For 9 crystals that contain phosphorus, the minimum direct gaps were calculated with PBE0@PBE, using GPAW 26.7.0, and are summarised in the table. The geometries were taken from an earlier relaxation with PBEsol. The mean atomic mass follows directly from the formula of each crystal and is not a calculated result.

```
crystal            minimum direct gap (eV)  mean atomic mass (u)
NaPF6 (Fm-3m)                         10.4                  21.0
Mg2P2O7 (C2/m)                         8.4                  20.2
Ca3AsPO8 (R3m)                         7.1                  27.2
Al3GaP4 (Cm)                           3.1                  34.3
B2SbP (R3m)                            3.0                  43.6
Al2Ga4AsP5 (Pmm2)                      2.9                  46.9
Al2InAsP2 (Imm2)                       2.5                  50.9
Cs4HgP2 (R-3m)                         2.5                 113.5
LuGaAsP (Pmm2)                         2.2                  87.6
```

The minimum direct gap is largest for NaPF6, with 10.4 eV, and smallest for LuGaAsP, with 2.2 eV. A higher mean atomic mass mostly goes with a smaller minimum direct gap. The tendency does not hold for NaPF6 compared with Mg2P2O7. With mean atomic mass values of 21.0 u and 20.2 u, their minimum direct gaps are 10.4 eV and 8.4 eV, so the minimum direct gap of NaPF6 is larger.